### Calculated elastic constant C13 and elastic constant C12 for crystals that contain sodium

The table lists 7 crystals that contain sodium together with their elastic constant C13 and elastic constant C12. All values were calculated with PBE in GPAW.

```
crystal,C13 (GPa),C12 (GPa)
CsNaHI (P4mm),3.66,5.01
Na3AsSe4 (P-42_1c),13.29,12.39
Na2Te (P6_3/mmc),10.70,30.96
Na2Se (P6_3/mmc),12.82,39.86
Na2S (P6_3/mmc),14.37,48.50
NaCuAs (P6_3/mmc),15.08,58.84
NaTaO3 (P4/mbm),59.17,70.17
```

On the whole, a higher elastic constant C12 goes with a higher elastic constant C13 in this table. A few crystals may not follow this. Not every pair fits. Compare Na2Te (elastic constant C12 30.96 GPa, elastic constant C13 10.70 GPa) with Na3AsSe4 (elastic constant C12 12.39 GPa, elastic constant C13 13.29 GPa). The elastic constant C12 is higher for Na2Te, and yet the elastic constant C13 is lower. In Na2S 14.37 GPa, Na2Se 12.82 GPa, Na2Te 10.70 GPa, a single element is swapped for the next member of its group. With each swap the elastic constant C13 goes down. The highest elastic constant C13 in this set belongs to NaTaO3, and the lowest elastic constant C13 belongs to CsNaHI. Their values are 59.17 GPa and 3.66 GPa.